Sheets that contain oxygen compared by minimum direct gap and energy above the bulk

The table below lists the minimum direct gap and energy above the bulk of 6 sheets that contain oxygen, as calculated with PBE+D3(BJ) in CP2K.

| crystal | form | minimum direct gap (eV) | energy above the bulk (J/m²) |
|---|---|---|---|
| H3OF | 2 layers | 7.298 | 0.20 |
| LuBiS2O | single layer | 0.949 | 0.73 |
| LiIO4 | 4 layers | 1.255 | 0.59 |
| As2O3 | 3 layers | 3.461 | 0.28 |
| LiPH2O2 | single layer | 5.781 | 0.25 |
| LaIO | single layer | 3.892 | 0.34 |

The energy above the bulk ranges from 0.20 J/m² for H3OF to 0.73 J/m² for LuBiS2O. Crystals with a higher energy above the bulk mostly have a smaller minimum direct gap. An exception is LaIO: its energy above the bulk is higher than that of As2O3 (0.34 J/m² against 0.28 J/m²), yet its minimum direct gap is larger (3.892 eV against 3.461 eV).